Listed here are mean nearest-neighbour distance, density and formation energy for 17 crystals of space group C2/m. They were obtained from calculations with UPET at the PET-OMat-S level. The mean atomic mass requires no calculation beyond the formula of each crystal.

| crystal | mean nearest-neighbour distance (Å) | mean atomic mass (u) | density (g/cm³) | formation energy (eV/atom) |
|---|---|---|---|---|
| RhIr3 | 2.717 | 170 | 19.6 | −0.021 |
| W3Mo2 | 2.748 | 149 | 15.4 | −0.009 |
| Sc4CoIr7 | 2.687 | 132 | 13.3 | −0.713 |
| GePbI4 | 3.163 | 131 | 5.5 | −0.429 |
| Ni3Sn4 | 2.603 | 93 | 8.5 | −0.233 |
| BiS2 | 2.449 | 91 | 6.0 | −0.261 |
| HfTa2NbC4 | 2.247 | 85 | 12.2 | −0.732 |
| Cu5Ir | 2.554 | 85 | 11.4 | 0.051 |
| MoAs2 | 2.564 | 82 | 7.9 | −0.242 |
| Ti4ZnAu | 2.814 | 76 | 7.5 | −0.282 |
| FeCo2Se4 | 2.398 | 70 | 6.9 | −0.262 |
| HfNb2CN2 | 2.209 | 67 | 9.7 | −1.108 |
| WMo3N4 | 2.177 | 66 | 10.9 | −0.434 |
| HfVCr4C4 | 1.993 | 49 | 7.7 | −0.240 |
| CrAl8W | 2.656 | 45 | 5.0 | −0.112 |
| ZrTi2Mo2N5 | 2.086 | 45 | 7.2 | −1.171 |
| ScB2N3 | 1.573 | 18 | 3.3 | −0.991 |

GePbI4 has the largest mean nearest-neighbour distance in this set (3.163 Å). The smallest value is that of ScB2N3 (1.573 Å). A larger mean nearest-neighbour distance mostly goes with a higher mean atomic mass in this set. CrAl8W and HfTa2NbC4 do not follow this tendency. CrAl8W has the larger mean nearest-neighbour distance (2.656 Å against 2.247 Å), but its mean atomic mass (45 u) is lower than that of HfTa2NbC4 (85 u).